The following table gives maximum shift of a host atom and outward shift of the neighbours for each of 16 niobium vacancies, as calculated at the PET-OMat-S level in UPET.

\begin{tabular}{lrrrr}
\hline
crystal & crystal structure & defect & max. shift of a host atom (Å) & mean outward shift of neighbours (Å) \\
\hline
NbCo2 & cubic Laves & Nb vacancy, cell of 23 atoms & 0.337 & -0.05 \\
TiNb3Co8 & P-4m2 & Nb vacancy (next to 12 Co and 4 Nb), cell of 23 atoms & 0.291 & -0.05 \\
NbS2 & – & Nb vacancy, sheet, cell of 35 atoms & 0.209 & 0.20 \\
TiNbSi4 & Amm2 & Nb vacancy, cell of 29 atoms & 0.186 & -0.11 \\
Nb3CN2 & R32 & Nb vacancy, cell of 23 atoms & 0.160 & 0.14 \\
LiNbS2 & P6\_3/mmc & Nb vacancy, cell of 31 atoms & 0.146 & 0.02 \\
Ta2NbSi6 & C222 & Nb vacancy, cell of 35 atoms & 0.140 & -0.08 \\
Nb3Ge & Pm-3n & Nb vacancy, cell of 31 atoms & 0.126 & 0.00 \\
Nb4C3 & R-3m & Nb vacancy (3-fold site), cell of 27 atoms & 0.117 & -0.01 \\
TiTa2Nb2C5 & Cm & Nb vacancy (site 2 of 2), cell of 29 atoms & 0.091 & 0.02 \\
HfTa2Nb2C5 & R3m & Nb vacancy (site 2 of 2), cell of 29 atoms & 0.083 & 0.02 \\
Ta2Nb4C3 & Cm & Nb vacancy (site 3 of 4), cell of 26 atoms & 0.078 & 0.07 \\
TaNbC2 & R-3m & Nb vacancy, cell of 31 atoms & 0.072 & 0.02 \\
NbMoB4 & Pmmm & Nb vacancy, cell of 23 atoms & 0.068 & -0.06 \\
NbC & rock salt & Nb vacancy, cell of 53 atoms & 0.063 & 0.01 \\
Nb3Au & Pm-3n & Nb vacancy, cell of 31 atoms & 0.045 & -0.02 \\
\hline
\end{tabular}

In this table, the outward shift of the neighbours and the maximum shift of a host atom show no clear relation to each other. Of all entries, the Nb vacancy in TiNbSi4 shows the smallest outward shift of the neighbours, -0.11 Å, and the Nb vacancy in NbS2 the largest, 0.20 Å.